## Substitution energy and density of states near the Fermi level for a set of point defects in crystals that contain scandium

The table below lists the substitution energy and density of states near the Fermi level of 16 point defects in crystals that contain scandium, all calculated with PBE in GPAW 26.7.0.

| crystal | crystal structure | defect | substitution energy (eV) | DOS within 0.4 eV of the Fermi level (states/eV per atom) |
|---|---|---|---|---|
| ScAuGe | P6_3mc | Pt-doped, cell of 36 atoms | -1.13 | 0.199 |
| ScNbB4 | Pmmm | S-doped, cell of 24 atoms | 3.74 | 0.264 |
| LiScSn | half-Heusler | Cd-doped, cell of 24 atoms | 0.33 | 0.276 |
| Sc2PBr3 | P4/mmm | Se-doped, cell of 24 atoms | -1.76 | 0.277 |
| ScAlAs2 | R-3m | Sn-doped, cell of 28 atoms | 1.01 | 0.286 |
| ScAl2P3 | P-6m2 | C-doped, cell of 24 atoms | 2.62 | 0.299 |
| ScCuSi | P-62m | In-doped, cell of 27 atoms | 1.06 | 0.303 |
| ScTi3N4 | Pm-3m | Mg-doped, cell of 32 atoms | 1.45 | 0.361 |
| ScNbIr6B | F-43m | Sn-doped, cell of 36 atoms | 1.45 | 0.386 |
| ScVSi2S2 | P4mm | Cr-doped, cell of 24 atoms | 1.06 | 0.415 |
| ScCu2 | I4/mmm | Li-doped, cell of 27 atoms | 0.54 | 0.416 |
| ScTaMo4 | F-43m | Zr-doped, cell of 24 atoms | -0.25 | 0.593 |
| ScCd3 | P6_3/mmc | Zr-doped, cell of 24 atoms | 0.49 | 0.594 |
| LiSc2Ga2 | P4/mbm | Y-doped, cell of 30 atoms | -0.03 | 0.749 |
| ScFe2 | cubic Laves | Zr-doped, cell of 24 atoms | -0.15 | 0.801 |
| Sc3Ta3Cd2 | P-4m2 | Zr-doped, cell of 32 atoms | -0.24 | 0.944 |

A plot of the density of states near the Fermi level against the substitution energy would show the points scattered without a clear trend. The substitution energy ranges from -1.76 eV for Se-doped Sc2PBr3 up to 3.74 eV for S-doped ScNbB4.

The defect energies are for neutral defects, with atoms exchanged with the pure elements.